# Maximum zone-centre phonon frequency without LO shift, formation energy, minimum optical phonon frequency and mean nearest-neighbour distance of crystals of space group P-3m1 that contain silicon

Below are 14 crystals of space group P-3m1 that contain silicon. We calculated their maximum zone-centre phonon frequency without LO shift, formation energy, minimum optical phonon frequency and mean nearest-neighbour distance with PET-OMAD-S, using UPET.

\begin{tabular}{lrrrr}
\hline
crystal & max. phonon at Γ, no LO shift (cm⁻¹) & formation energy (eV/atom) & min. optical phonon at Γ (cm⁻¹) & mean nearest-neighbour distance (Å) \\
\hline
Ta3SiB2 & 657.1 & -0.49 & 83 & 2.3128 \\
In2PdSi2 & 444.6 & 0.02 & 45 & 2.5734 \\
Ga2PdSi2 & 428.7 & -0.01 & 75 & 2.4781 \\
SiGe2 & 393.1 & 0.01 & 59 & 2.3954 \\
Ru3Si2 & 386.1 & -0.36 & 116 & 2.4120 \\
Ir3Si2 & 384.2 & -0.64 & 135 & 2.4129 \\
CaAl2Si2 & 373.6 & -0.30 & 120 & 2.5995 \\
SrAl2Si2 & 361.6 & -0.30 & 116 & 2.6428 \\
Sc3Si2Cl & 360.4 & -0.91 & 116 & 2.6582 \\
Pt3Si2 & 338.7 & -0.56 & 58 & 2.4583 \\
Y3Si2Br & 293.9 & -0.98 & 86 & 2.8490 \\
Pd3Si2 & 292.0 & -0.54 & 94 & 2.4772 \\
SrMg2Si2 & 268.1 & -0.06 & 125 & 2.8067 \\
SrSi2Sn2 & 262.3 & -0.16 & 79 & 2.8044 \\
\hline
\end{tabular}

- Y3Si2Br has the largest mean nearest-neighbour distance in the table, with 2.8490 Å. Ta3SiB2 has the smallest mean nearest-neighbour distance, with 2.3128 Å.
- Compare the maximum zone-centre phonon frequency without LO shift and mean nearest-neighbour distance columns. Mostly, where the maximum zone-centre phonon frequency without LO shift is higher, the mean nearest-neighbour distance is smaller.
- Take In2PdSi2 and Ir3Si2. The maximum zone-centre phonon frequency without LO shift of In2PdSi2 is higher (444.6 cm⁻¹ vs. 384.2 cm⁻¹), but its mean nearest-neighbour distance is larger (2.5734 Å vs. 2.4129 Å). This goes against the trend.
- Likewise, SrAl2Si2 does not follow the trend when set against Pd3Si2. Its maximum zone-centre phonon frequency without LO shift is higher (361.6 cm⁻¹ versus 292.0 cm⁻¹). But its mean nearest-neighbour distance is larger (2.6428 Å versus 2.4772 Å).